# Computed mean nearest-neighbour distance, minimum direct gap and layer spacing across sheets that contain selenium

Below are 14 sheets that contain selenium with their mean nearest-neighbour distance, minimum direct gap and layer spacing, as calculated in GPAW with PBE+D3(BJ).

\begin{tabular}{lrrrr}
\hline
crystal & form & mean nearest-neighbour distance (Å) & minimum direct gap (eV) & layer spacing (Å) \\
\hline
PtSeS & parallel, S over Pt & 2.444 & 1.131 & 5.47 \\
Ga4TeSe2S & 2 layers & 2.461 & 1.405 & 7.85 \\
MoSe2 & parallel, Se over Mo & 2.527 & 1.469 & 6.35 \\
Ga2In2TeSe3 & 2 layers & 2.547 & 0.984 & 8.31 \\
Al2TeSe & 4 layers & 2.549 & 1.416 & 8.32 \\
Mo2TeSe3 & 2 layers & 2.558 & 0.982 & 6.53 \\
In2Se2S & 2 layers & 2.589 & 0.756 & 9.36 \\
PtTeSe & turned 180°, Te over Se & 2.594 & 0.644 & 6.43 \\
ZrSeS & turned 180°, Se over S & 2.598 & 1.129 & 6.46 \\
ScBiTeSe2 & turned 180°, Te over Sc & 2.826 & 0.379 & 9.78 \\
BiSbSe3 & turned 180°, Se over Sb & 2.858 & 0.457 & 9.62 \\
SbAsTe2Se & 3 layers & 2.878 & 0.499 & 9.63 \\
Bi2Se3 & 3 layers & 2.901 & 0.379 & 9.51 \\
BiSbTe2Se & parallel, Te over Se & 3.008 & 0.487 & 9.90 \\
\hline
\end{tabular}

On the whole, the minimum direct gap and the mean nearest-neighbour distance move in opposite directions: a larger minimum direct gap tends to come with a smaller mean nearest-neighbour distance. The trend breaks for BiSbTe2Se and ScBiTeSe2. BiSbTe2Se has a minimum direct gap of 0.487 eV and ScBiTeSe2 one of 0.379 eV, yet the mean nearest-neighbour distance is 3.008 Å for BiSbTe2Se and 2.826 Å for ScBiTeSe2, so larger for BiSbTe2Se. Likewise, MoSe2 has the larger minimum direct gap when set against PtSeS (1.469 eV and 1.131 eV), yet its mean nearest-neighbour distance is larger, with 2.527 Å for MoSe2 and 2.444 Å for PtSeS. Looking at the 4 crystals that contain bismuth, their minimum direct gap averages 0.425 eV. The other crystals average 1.042 eV.